**Density and mean nearest-neighbour distance computed for crystals of space group C2/c**

Here are 8 crystals of space group C2/c with their density and mean nearest-neighbour distance. The values were calculated with SevenNet-0, using SevenNet. Only the mean atomic mass is not a calculated value here. It is taken from the formula of each crystal.

| crystal | density (g/cm³) | mean atomic mass (u) | mean nearest-neighbour distance (Å) |
|---|---|---|---|
| Ta2O5 | 8.43 | 63.13 | 1.908 |
| Mg3Al2N4 | 3.05 | 20.32 | 1.981 |
| ZnSi2SnO6 | 4.01 | 33.63 | 1.723 |
| Sc2InN3 | 5.71 | 41.13 | 2.264 |
| Li2CO3 | 1.98 | 12.31 | 1.505 |
| HfMo2O8 | 5.60 | 45.31 | 1.858 |
| Ge2SnO6 | 4.81 | 40.00 | 1.791 |
| AgAsO3 | 4.92 | 46.16 | 1.832 |

The density is highest for Ta2O5 (8.43 g/cm³) and lowest for Li2CO3 (1.98 g/cm³). The density and the mean atomic mass mostly move together in this table, with a higher density usually meaning a higher mean atomic mass. An example that does not fit is Sc2InN3, whose density of 5.71 g/cm³ is higher than the 4.92 g/cm³ of AgAsO3, while its mean atomic mass, at 41.13 u, is lower than the 46.16 u of AgAsO3. AgAsO3 has the heavier atoms, yet it is the less dense of the two. That is because its volume per atom is larger: 15.6 Å³ for AgAsO3 compared with 12.0 Å³ for Sc2InN3. Since density is mean atomic mass divided by volume per atom, this is enough to account for it.